Listed below are band gap, electron affinity and ionisation energy for 10 sheets that contain tin. None of the values is measured, since all come from r2SCAN calculations in VASP. The crystal structures were relaxed beforehand with rev-vdW-DF2.

```
crystal             form  band gap (eV)  electron affinity (eV)  ionisation energy (eV)
SnSb2Te4        2 layers          0.458                     4.2                    4.69
GeSnSb4Te8  single layer          0.692                     4.1                    4.82
PtSnP2Se6       2 layers          0.950                     4.6                    5.56
SnSe            4 layers          0.953                     3.6                    4.55
Sn2SeS      single layer          1.455                     3.2                    4.62
CdSnP2S6        3 layers          1.853                     3.9                    5.75
GeSnS3      single layer          2.115                     3.7                    5.81
SnO             2 layers          2.421                     3.1                    5.47
HfSnO3          2 layers          2.909                     2.4                    5.27
SnPbO2      single layer          2.966                     1.9                    4.86
```

The electron affinity ranges from 1.9 eV for SnPbO2 to 4.6 eV for PtSnP2Se6. Where the electron affinity is larger, the band gap is usually smaller. One exception concerns CdSnP2S6 and SnSe. Of the two, CdSnP2S6 has the larger electron affinity, at 3.9 eV compared with 3.6 eV. Its band gap of 1.853 eV is nevertheless larger than the 0.953 eV found for SnSe. The comparison of GeSnS3 with Sn2SeS gives a further counterexample. Although GeSnS3 has a larger electron affinity than Sn2SeS (3.7 eV against 3.2 eV), its band gap is larger (2.115 eV against 1.455 eV). A mean electron affinity of 2.5 eV is found for the 3 crystals that contain oxygen. The other crystals give a mean of 3.9 eV.